Computed maximum atomic spin moment and gap between filled and empty levels of point defects in crystals that contain hafnium

Listed below are 8 point defects in crystals that contain hafnium. For each, the maximum atomic spin moment and gap between filled and empty levels were obtained by calculation with r2SCAN in GPAW. Structural relaxation preceded the calculations and was carried out with PBEsol.

| crystal | crystal structure | defect | max. spin moment of an atom (μB) | gap between filled and empty levels (eV) |
|---|---|---|---|---|
| HfTiNi2O6 | R3 | Au-doped, cell of 40 atoms | 1.687 | 0.86 |
| HfO2 | rutile | 25% N | 0.290 | 0.75 |
| HfSiC2 | P3m1 | Si vacancy (site 2 of 3), cell of 35 atoms | 0.257 | 0.15 |
| HfSO | P2_13 | As-doped, cell of 24 atoms | 0.263 | 0.15 |
| Sr2HfSnO6 | C2/m | Al-doped, cell of 40 atoms | 0.101 | 0.00 |
| Hf2Si3C5 | P3m1 | P-doped, cell of 30 atoms | 0.069 | 0.00 |
| Hf2SiSnO8 | Imm2 | Hf vacancy (site 2 of 2), cell of 23 atoms | 0.401 | 0.00 |
| Hf3N4 | Fd-3m | far pair of Al dopants, cell of 28 atoms | 0.059 | 0.00 |

The maximum atomic spin moment ranges from 0.059 μB for Hf3N4 (far pair of Al dopants) to 1.687 μB for Au-doped HfTiNi2O6. A larger maximum atomic spin moment goes, as a rule, with a larger gap between filled and empty levels. The tendency does not hold for the Hf vacancy in Hf2SiSnO8 and the Si vacancy in HfSiC2. With a maximum atomic spin moment of 0.401 μB, the Hf vacancy in Hf2SiSnO8 exceeds the Si vacancy in HfSiC2 (0.257 μB), but the gap between filled and empty levels of the Hf vacancy in Hf2SiSnO8, 0.00 eV, is smaller than that of the Si vacancy in HfSiC2, 0.15 eV.